Listed here are 7 crystals of space group Pm-3m that contain hydrogen together with their mean nearest-neighbour distance, bulk modulus and shear modulus, which were obtained from PET-OMat-S calculations in UPET.

| crystal | mean nearest-neighbour distance (Å) | bulk modulus (GPa) | shear modulus (GPa) |
|---|---|---|---|
| Mg3SbH3 | 2.625 | 40.8 | 25.45 |
| Mg3AsH3 | 2.470 | 48.8 | 34.06 |
| Mg3PH3 | 2.411 | 52.8 | 37.55 |
| CoNi3H4 | 1.855 | 211.1 | 58.46 |
| Mg3H3N | 2.110 | 80.3 | 66.32 |
| AlFe3H | 1.992 | 152.0 | 76.20 |
| Co3NiH4 | 1.853 | 206.3 | 77.47 |

Crystals with a larger mean nearest-neighbour distance tend to have a lower bulk modulus. This does not hold for CoNi3H4 compared with Co3NiH4. With a larger mean nearest-neighbour distance, 1.855 Å versus 1.853 Å, CoNi3H4 nonetheless has a higher bulk modulus, 211.1 GPa versus 206.3 GPa. Each step down the group in Mg3PH3 2.411 Å, Mg3AsH3 2.470 Å, Mg3SbH3 2.625 Å is accompanied by an increase in the mean nearest-neighbour distance. At the upper end of the range of mean nearest-neighbour distance lies Mg3SbH3 with 2.625 Å, and at the lower end Co3NiH4 with 1.853 Å.